Electron affinity, ionisation energy and band gap of films that contain oxygen

The table lists electron affinity, ionisation energy and band gap for 6 films that contain oxygen. All values were calculated with HSE06+D3(BJ)-ATM in the unnamed plane-wave code. These calculations start from structures relaxed with PBE.

| crystal | crystal structure | film | electron affinity (eV) | ionisation energy (eV) | band gap (eV) |
|---|---|---|---|---|---|
| Mg3ZnO4(11-20) | R-3m | 4.5 Å | 3.1 | 5.13 | 2.018 |
| LaAgSO(100) | P4/nmm | 16.4 Å | 2.5 | 4.51 | 2.040 |
| InGaZnO4(11-20) | R3m | 5.0 Å | 4.2 | 6.77 | 2.557 |
| SnSiO4(100) | P-42_1m | 6.8 Å | 5.2 | 8.96 | 3.752 |
| LiLaTiO4(100) | P4/nmm | 9.4 Å | 2.0 | 5.83 | 3.818 |
| TiO2(001) | P2_1/c | 5.0 Å | 4.1 | 8.50 | 4.364 |

Sorting by ionisation energy roughly sorts by electron affinity too. The crystals with a higher ionisation energy mostly show a larger electron affinity. The trend fails for LiLaTiO4(100) and Mg3ZnO4(11-20). By ionisation energy, LiLaTiO4(100) is ahead: 5.83 eV against 5.13 eV. By electron affinity, the result is smaller for LiLaTiO4(100): 2.0 eV against 3.1 eV.